Calculated band gap, surface energy and ionisation energy of films that contain lithium

The following band gap, surface energy and ionisation energy of 9 films that contain lithium come from calculations I ran in SIESTA 5.4.2 with PBE.

| crystal | crystal structure | film | band gap (eV) | surface energy (J/m²) | ionisation energy (eV) |
|---|---|---|---|---|---|
| LiNbO3(10-11) | R-3 | 8.7 Å | 3.583 | 0.77 | 7.118 |
| LiTaO3(11-20) | R3c | 10.4 Å | 3.385 | 1.24 | 6.492 |
| LiAg3Cl4(100) | C2/m | 6.4 Å | 2.214 | 0.32 | 5.901 |
| LiMnAsO4(100) | I-4 | 10.0 Å | 1.669 | 0.62 | 5.880 |
| LiSiNO(100) | Pca2_1 | 5.2 Å | 3.506 | 1.48 | 5.843 |
| LiAg3Br4(010) | C2/m | 10.2 Å | 1.458 | 0.30 | 5.247 |
| LiH(110) | rock salt | 5.6 Å | 3.388 | 0.79 | 4.317 |
| Li2PdO2(010) | Immm | 3.8 Å | 1.147 | 0.73 | 3.773 |
| Li3Sb(0001) | P6_3/mmc | 16.7 Å | 0.710 | 0.41 | 2.804 |

The band gap ranges from 0.710 eV for Li3Sb(0001) to 3.583 eV for LiNbO3(10-11). As a rule, a larger band gap goes with a higher ionisation energy in this table, with some exceptions. The tendency does not hold for LiH(110) and LiMnAsO4(100). Although LiH(110) has the larger band gap, 3.388 eV compared with 1.669 eV, its ionisation energy of 4.317 eV is lower than the 5.880 eV of LiMnAsO4(100).